# Band gaps for a set of crystals of space group P3m1 that contain tellurium

The following table gathers calculated band gaps for 6 crystals of space group P3m1 that contain tellurium. The calculations were performed in GPAW at the MS2 level. The calculations start from structures that had been relaxed with r2SCAN+rVV10. The column giving the mean atomic mass is derived from the formula, not from the calculations.

| crystal | mean atomic mass (u) | band gap (eV) |
|---|---|---|
| ScGe2BiTe5 | 115.24 | 0.7 |
| Ge2BiSbTe5 | 123.78 | 0.5 |
| ScGe2SbTe5 | 105.55 | 0.4 |
| InGe2SbTe5 | 113.32 | 0.2 |
| ScGaGe2Te5 | 99.77 | 0.0 |
| GaGe2SbTe5 | 108.30 | 0.0 |

There is a general tendency for the mean atomic mass to be higher in those crystals whose band gap is larger. The tendency does not hold for ScGe2BiTe5 and Ge2BiSbTe5. Although the band gap of ScGe2BiTe5 is larger (0.7 eV as against 0.5 eV), its mean atomic mass of 115.24 u is lower than the 123.78 u of Ge2BiSbTe5.